Mean nearest-neighbour distance and surface energy for a set of films with (010) faces

Here you find 13 films with (010) faces with their mean nearest-neighbour distance and surface energy, all calculated with SevenNet-l3i5+D3(BJ) using SevenNet.

\begin{tabular}{lrrrr}
\hline
crystal & crystal structure & film & mean nearest-neighbour distance (Å) & surface energy (J/m²) \\
\hline
Sb4Te3Se3(010) & C2/m & 6.2 Å & 2.739 & 0.56 \\
Ga3InAs4(010) & Cm & 4.1 Å & 2.432 & 0.62 \\
SiGeN2O(010) & Cm & 6.0 Å & 1.689 & 2.15 \\
Zn2SeS(010) & Pmc2\_1 & 13.4 Å & 2.350 & 0.56 \\
ZrO2(010) & Pca2\_1 & 15.2 Å & 2.094 & 1.96 \\
CdPdO3(010) & Cc & 7.1 Å & 2.001 & 0.56 \\
ZnGeN2(010) & Pna2\_1 & 16.0 Å & 1.886 & 2.10 \\
YF3(010) & Pnma & 6.9 Å & 2.262 & 0.66 \\
ZrHfO4(010) & Pc & 5.0 Å & 2.016 & 1.85 \\
MgZn2O3(010) & Imm2 & 19.6 Å & 1.959 & 1.21 \\
YTaPb2O6(010) & Amm2 & 12.4 Å & 2.069 & 0.70 \\
MgZnO2(010) & Cmmm & 3.9 Å & 1.949 & 3.25 \\
Os2P2NCl(010) & Pc & 11.2 Å & 2.076 & 0.35 \\
\hline
\end{tabular}

In most cases, the crystals whose mean nearest-neighbour distance is larger are those whose surface energy is lower. Among the exceptions I count Ga3InAs4(010) and Os2P2NCl(010). Here the crystal with the larger mean nearest-neighbour distance, Ga3InAs4(010) (2.432 Å against 2.076 Å), has the higher surface energy (0.62 J/m² against 0.35 J/m²). No crystal in the table has a mean nearest-neighbour distance above that of Sb4Te3Se3(010) (2.739 Å) or below that of SiGeN2O(010) (1.689 Å).